Collected here are the transverse speed of sound, longitudinal speed of sound, density and minimum optical phonon frequency of 14 crystals that contain nitrogen, as obtained from MACE-MPA-0 calculations in MACE.

```
crystal,transverse speed of sound (km/s),longitudinal speed of sound (km/s),density (g/cm³),min. optical phonon at Γ (cm⁻¹)
Ga3Fe3N4Cl4 (Imm2),2.180,4.933,4.495,60.37
HfCrN2 (P-3m1),2.890,5.070,10.050,107.91
GaIn5N6 (Pmm2),2.813,5.356,6.560,62.97
SiSnN2O (Cc),3.273,5.599,4.118,99.44
TiIn3N4 (Pm-3m),3.293,6.121,7.498,-177.67
Hf2NbCr2N5 (R3m),3.317,6.240,9.981,79.92
TaV2N3 (P-6m2),3.232,6.392,9.432,100.71
NbCrN2 (P3m1),3.028,6.416,6.288,123.69
ZrNbCrN3 (Imm2),3.153,6.627,7.167,55.95
TaMoN2 (Pmm2),3.617,7.215,12.078,143.52
Zr3CN2 (I4/mmm),4.886,8.251,6.972,145.39
NbCrMo2N4 (P-6m2),4.609,8.685,8.242,96.11
Ti2NbCN2 (Imm2),5.141,8.883,6.288,149.42
Ti3CN2 (P2_1/m),6.127,10.139,5.235,163.57
```

With 12.078 g/cm³, TaMoN2 shows the highest density of the set, whereas SiSnN2O, at 4.118 g/cm³, shows the lowest density. Judging from these values, minimum optical phonon frequency and density are not related in any evident manner. Close in minimum optical phonon frequency (99.44 cm⁻¹ and 100.71 cm⁻¹), the crystals SiSnN2O and TaV2N3 are far apart in density, at 4.118 g/cm³ and 9.432 g/cm³.

By convention, imaginary phonon frequencies are listed in the table as negative values. Any such value shows that the structure is unstable in this form. Whether all of these crystals can actually be made is not shown by calculations of this kind, and some of them exist only on paper.